Computed change in volume per atom and distance to the site's neighbours for point defects in crystals that contain oxygen

We consider 10 point defects in crystals that contain oxygen. Their change in volume per atom and distance to the site's neighbours were calculated at the PET-OMat-S level with UPET 0.3.1 and are listed in the table.

```
crystal	crystal structure	defect	change in volume (%)	mean distance to neighbours (Å)
Y2O3	C2/m	N-doped, cell of 30 atoms	0.39	2.530
NaLiNb2O6	R3	Hg-doped, cell of 40 atoms	0.84	2.506
Na2LiRh3O6	C2/m	P-doped, cell of 36 atoms	5.56	2.384
Ba2ZrHfO6	P4/mmm	8.33% F	1.10	2.283
MgSnO3	R-3	Cu-doped, cell of 40 atoms	0.01	2.163
Ba3Hf2SnO9	P4/mmm	11.1% N	1.31	2.147
ScInO3	R-3	25% Ti	-0.89	2.063
TaCrO4	Cmmm	Hf-doped, −3% biaxial strain in the (001) plane, cell of 24 atoms	0.48	2.055
BaNiO2	Cmcm	6.25% Al	0.14	1.843
SiO2	I4_1/amd	12.5% N	1.35	1.823
```

The distance to the site's neighbours ranges from 1.823 Å for SiO2 with 12.5% N to 2.530 Å for N-doped Y2O3. Sorting the crystals by distance to the site's neighbours does not bring any clear order into their changes in volume per atom.